Calculated band gap and volume per atom for 16 crystals that contain phosphorus are given in the table. The calculations used GAM as implemented in VASP 6.6.1.

| crystal | structure | band gap (eV) | volume per atom (Å³) |
|---|---|---|---|
| NaPN2 | I-42d | 4.88 | 10.983 |
| CuPN2 | I-42d | 2.22 | 10.044 |
| AgPN2 | I-42d | 2.15 | 11.495 |
| MgSiP2 | I-42d | 1.84 | 20.668 |
| ZnGeP2 | I-42d | 1.61 | 20.503 |
| AlIn4P5 | I-4m2 | 1.37 | 24.976 |
| GaIn6P7 | R3 | 1.08 | 25.453 |
| Al5Sb3P2 | R3m | 0.34 | 26.355 |
| Mn2FeP6C6 | P-31m | 0.00 | 16.328 |
| Al2PN | P4/mmm | 0.00 | 12.178 |
| Al3GaP2N2 | I4/mmm | 0.00 | 12.564 |
| AlGa3P2N2 | I4/mmm | 0.00 | 13.371 |
| AlGaPN | I-4m2 | 0.00 | 13.023 |
| In6Sb2AsP3 | P3m1 | 0.00 | 30.943 |
| GaP | rock salt | 0.00 | 17.076 |
| ScP | rock salt | 0.00 | 18.494 |

I see no clear relation between the volume per atom and the band gap in this table. The 3 crystals that contain indium have a mean volume per atom of 27.124 Å³, against 15.622 Å³ for the others.